For this part of the report we calculated the maximum atomic spin moment, volume per atom and formation energy of 13 crystals of three elements using PBE in VASP, and the results are collected in the table. The mean atomic mass column is simply worked out from each formula.

```
crystal	max. spin moment of an atom (μB)	volume per atom (Å³)	mean atomic mass (u)	formation energy (eV/atom)
LiLa2Ni2 (P4/mbm)	0.00	22.2	80.43	-0.240
YCoAs (P6_3/mmc)	0.01	18.4	74.25	-0.867
Mn4Si3Sb5 (P-4m2)	3.03	17.7	76.07	0.068
Lu3Fe2Si3 (Cmcm)	0.00	17.2	90.11	-0.705
YMn2Al2 (Imma)	0.00	16.6	50.55	-0.192
V4Ir7Si6 (Im-3m)	1.37	14.3	101.05	-0.527
Fe12Re12W5 (I-43m)	1.86	13.9	131.86	0.110
MnCoRh6 (P-6m2)	3.04	13.6	91.42	-0.035
Al5Co12Re12 (I-43m)	0.74	13.5	106.09	0.002
Mn3Zn2C (P4_132)	1.91	11.1	51.26	-0.046
Zn5Co7B3 (Pmma)	0.00	10.4	51.46	-0.168
V2RhB2 (Pnnm)	0.00	10.2	45.28	-0.661
Mn19Fe4C6 (Imm2)	2.57	9.7	46.18	-0.059
```

- Crystals with a larger maximum atomic spin moment mostly also have a higher formation energy.
- YCoAs and LiLa2Ni2 depart from this pattern. The maximum atomic spin moment is larger for YCoAs (0.01 μB) than for LiLa2Ni2 (0.00 μB), yet the formation energy of YCoAs, at -0.867 eV/atom, is lower than the -0.240 eV/atom found for LiLa2Ni2.
- On average, the maximum atomic spin moment is 2.11 μB for the 5 crystals that contain manganese and 0.50 μB for the rest.